In this section we turn to 19 crystals that contain boron, whose minimum direct gaps were calculated with HSE06 using PySCF 2.15.1 and are set out in the table below. It should be said that the structures were not relaxed in these calculations but had been relaxed beforehand with PBEsol. The mean atomic mass is listed alongside the calculated values, although it follows simply from the composition given by the formula.

```
crystal            mean atomic mass (u)  minimum direct gap (eV)
BN (wurtzite)                      12.4                     10.0
BN (zinc blende)                   12.4                     10.5
B2PN (P-4m2)                       16.7                      1.4
BPO4 (I-4)                         17.6                      9.5
BP (wurtzite)                      20.9                      3.7
BAsO4 (I-4)                        25.0                      6.7
B3AsPN (P3m1)                      25.4                      0.8
GaBN2 (P3m1)                       27.1                      4.7
B3AsP2 (Pmm2)                      28.2                      2.1
Al2GaBP4 (Pmm2)                    32.3                      1.5
BSbO4 (I-4)                        32.8                      4.8
Al3BAs2P2 (Pmm2)                   37.9                      1.4
InBN2 (P3m1)                       38.4                      1.9
AlB3As4 (P-43m)                    44.9                      1.6
In2BP3 (I-4m2)                     55.6                      1.1
GaBAs2 (P-4m2)                     57.6                      1.4
B4Sb3As (I-42m)                    60.4                      1.4
Al3BSb2As2 (Pmm2)                  60.6                      0.6
AlBSb2 (P-4m2)                     70.3                      0.6
```

Where a single element is replaced by the next one down its group, the minimum direct gap falls each time, as the series BPO4 9.5 eV, BAsO4 6.7 eV, BSbO4 4.8 eV shows. The minimum direct gap and the mean atomic mass tend to run in opposite directions: where the minimum direct gap is larger, the mean atomic mass is mostly lower. Compare BSbO4 and B2PN. Although the minimum direct gap of BSbO4 is larger (4.8 eV against 1.4 eV), its mean atomic mass (32.8 u) is higher than the 16.7 u of B2PN. Another departure occurs between AlB3As4 and B3AsPN. Here AlB3As4 combines the larger minimum direct gap, 1.6 eV as against 0.8 eV, with a mean atomic mass of 44.9 u that is higher than that of B3AsPN (25.4 u). Grouping the crystals shows a mean minimum direct gap of 7.0 eV for the 3 that contain oxygen, set against 2.8 eV for all the others.